# Surface energy and mean nearest-neighbour distance: results for films that contain zinc

The table below lists surface energy and mean nearest-neighbour distance for 20 films that contain zinc, calculated with PET-OMAD-S in UPET.

```
crystal            crystal structure    film  surface energy (J/m²)  mean nearest-neighbour distance (Å)
ZnHgSe2(10-10)                P6_3mc   7.3 Å                   0.28                                2.442
Ti2ZnPd(110)                  P4/mmm   6.8 Å                   1.73                                2.661
ZnGeN2(100)                   Pna2_1   5.4 Å                   1.55                                1.803
Zn3TeSeS(100)                   Imm2   8.1 Å                   0.35                                2.374
ZnBeGeSnP4(100)                  I-4   8.1 Å                   0.99                                2.279
ZnGeSeC(11-20)                   R3m   5.3 Å                   0.64                                1.982
Zn2SeS(11-20)                   P3m1   3.9 Å                   0.34                                2.277
CaZn3Se4(010)                   Amm2   5.1 Å                   1.11                                2.413
ZnAl4Pd(100)                    I422   6.2 Å                   1.16                                2.524
TiZnPd2(110)                  P4/mmm   6.8 Å                   1.36                                2.608
YZn4Au(11-20)                 P6/mmm   4.4 Å                   1.09                                2.684
ZnSe(110)                zinc blende   6.1 Å                   0.43                                2.393
Zn2GeO4(110)                   I-42d  12.6 Å                   0.91                                1.811
Li2MgZnAg4(10-10)               R-3m   6.6 Å                   1.00                                2.627
NaLaZn2Ag2(010)                   Cm   7.0 Å                   0.80                                2.738
Mg2Zn3S5(11-20)                  R3m   3.9 Å                   0.44                                2.278
ZnCd2Te3(010)                   Imm2  20.2 Å                   0.27                                2.686
ZnTe(110)                zinc blende  19.3 Å                   0.32                                2.608
Zn2Cd3S5(010)                     Cm   6.0 Å                   0.47                                2.356
ZnSnAsP(11-20)                   R3m   4.1 Å                   0.54                                2.411
```

At the top of the surface energy range is Ti2ZnPd(110) with 1.73 J/m². At the bottom is ZnCd2Te3(010) with 0.27 J/m². The data show no consistent pattern between surface energy and mean nearest-neighbour distance. The 3 crystals that contain palladium have a mean surface energy of 1.42 J/m². The others average 0.68 J/m².